The table below lists the formation energy and mean nearest-neighbour distance of 18 crystals of four elements, calculated with PBEsol in GPAW 26.7.0.

```
crystal       structure  formation energy (eV/atom)  mean nearest-neighbour distance (Å)
MgCu2SnTe4          I-4                       -0.27                               2.6087
Ca2ScReO6         Fm-3m                       -2.65                               2.1022
LaAgTeO            P3m1                       -1.50                               2.4291
Ba2Hf2P3Cl3       P-6m2                       -1.41                               2.7290
ZnCdSi2S6            R3                       -0.59                               2.2819
Ca2ScTaO6        P4/mmm                       -3.11                               2.1015
Pd3Pt2Ge2Sn3       P3m1                       -0.21                               2.5945
HfTaVC2             R3m                       -0.60                               2.1494
BaCdCl2F2          R-3m                       -2.12                               2.4537
Sr2TiSnO6          Amm2                       -2.76                               2.0906
HfVWC3             P3m1                       -0.43                               2.1573
CoNiSi2Ge2         P4mm                       -0.38                               2.3524
TiCoRuSi6          I4mm                       -0.41                               2.3998
Sr2Ag2TeC         P-6m2                        0.03                               2.7242
Ba2ScTaO6        P4/mmm                       -3.24                               2.1658
Sc2V2CuPd        P4/mmm                       -0.02                               2.7219
AlGaIrRu           P4mm                       -0.61                               2.5749
In3CuAu2Sn6        P3m1                       -0.05                               2.8213
```

As a rule, the mean nearest-neighbour distance and the formation energy go up together here, though not in every case. It does not hold for Ba2Hf2P3Cl3 and CoNiSi2Ge2. Here the crystal with the larger mean nearest-neighbour distance, Ba2Hf2P3Cl3 (2.7290 Å against 2.3524 Å), is also the one whose formation energy is lower (-1.41 eV/atom against -0.38 eV/atom). Of all the crystals listed, Sr2Ag2TeC comes out with the highest formation energy (0.03 eV/atom), while Ba2ScTaO6 has the lowest (-3.24 eV/atom).